## Computed formation energy, Debye temperature and shear modulus for a set of crystals that contain bismuth

Calculated values (PBEsol, SIESTA 5.4.2) of the formation energy, Debye temperature and shear modulus are tabulated for 11 crystals that contain bismuth.

```
crystal            formation energy (eV/atom)  elastic Debye temperature (K)  shear modulus (GPa)
LiBiO3 (R3c)                           -1.222                          413.0                60.35
GaBiO3 (P6_3/mmc)                      -1.504                          323.9                42.15
ScBi (rock salt)                       -0.725                          230.1                34.05
Li9BiSb2 (Immm)                        -0.632                          325.7                27.00
CaMg2Bi2 (P-3m1)                       -0.575                          222.0                24.54
Li4Mg3Bi (Im-3m)                       -0.219                          315.4                21.75
Li3Bi (P6_3/mmc)                       -0.539                          257.6                21.42
Zn2PbBi (Pm)                            0.161                          171.4                20.96
AlIn3Bi2P2 (R3m)                        0.014                          185.0                17.38
MgGeBi2 (I-42d)                         0.115                          139.5                11.35
Na3BiSe4 (I-43m)                       -0.672                          150.4                 8.43
```

Debye temperature: maximum for LiBiO3 (413.0 K), minimum for MgGeBi2 (139.5 K). A higher shear modulus tends to go with a higher Debye temperature, though not in every case. An exception is ScBi: its shear modulus is higher than that of Li4Mg3Bi (34.05 GPa against 21.75 GPa), yet its Debye temperature is lower (230.1 K against 315.4 K). Mean Debye temperature: 327.9 K for the 4 crystals that contain lithium, 203.2 K for all others.